Formation energy, density of states near the Fermi level and volume per atom of crystals of space group I-42m that contain oxygen: calculated values

The following table presents the formation energy, density of states near the Fermi level and volume per atom of 10 crystals of space group I-42m that contain oxygen, as calculated with PBEsol using VASP.

| crystal | formation energy (eV/atom) | DOS within 0.2 eV of the Fermi level (states/eV per atom) | volume per atom (Å³) |
|---|---|---|---|
| SrCaTa2O6 | -2.95 | 0.26 | 12.6 |
| KLaNb2O6 | -2.86 | 0.28 | 12.8 |
| SrCaNb2O6 | -2.94 | 0.29 | 12.6 |
| KNb2AlO6 | -2.34 | 0.51 | 11.6 |
| BaRu2PbO6 | -1.44 | 0.51 | 12.4 |
| SrRu2PbO6 | -1.48 | 0.58 | 12.0 |
| RbScNb2O6 | -2.61 | 0.60 | 12.2 |
| KScNb2O6 | -2.66 | 0.60 | 12.0 |
| NaScRu2O6 | -1.67 | 0.63 | 10.9 |
| CaRu2PbO6 | -1.47 | 0.71 | 11.7 |

The volume per atom and the density of states near the Fermi level vary largely in opposite directions: a larger volume per atom usually coincides with a lower density of states near the Fermi level. A counterexample is provided by RbScNb2O6 and KNb2AlO6. With a volume per atom of 12.2 Å³, RbScNb2O6 exceeds the 11.6 Å³ of KNb2AlO6 in this respect, yet its density of states near the Fermi level is higher: 0.60 states/eV per atom, as opposed to 0.51 states/eV per atom for KNb2AlO6.

The series CaRu2PbO6 0.71 states/eV per atom, SrRu2PbO6 0.58 states/eV per atom, BaRu2PbO6 0.51 states/eV per atom, in which one element is exchanged for heavier members of its group, shows a density of states near the Fermi level that decreases at each step. Among the crystals in the table, CaRu2PbO6 has the highest density of states near the Fermi level, at 0.71 states/eV per atom, and SrCaTa2O6 has the lowest density of states near the Fermi level, at 0.26 states/eV per atom.

Computations of this nature leave open whether every one of these crystals can be produced, and a number of them remain theoretical.